## Crystals of space group P3_221: band gaps

For 10 crystals of space group P3_221, band gaps were calculated with PBE, using VASP. The table gives the results. Unlike the other columns, the mean atomic mass needs no calculation. The formula fixes it.

| crystal | band gap (eV) | mean atomic mass (u) |
|---|---|---|
| SiO2 | 5.7 | 20.03 |
| KBr | 4.3 | 59.50 |
| RbBr | 4.2 | 82.69 |
| S | 2.4 | 32.06 |
| ZnS | 1.9 | 48.72 |
| SnO2 | 1.9 | 50.24 |
| Ge | 0.0 | 72.63 |
| B | 0.0 | 10.81 |
| Ba2H | 0.0 | 91.89 |
| InC2 | 0.0 | 46.28 |

Sorting by band gap does not bring out any clear order in mean atomic mass.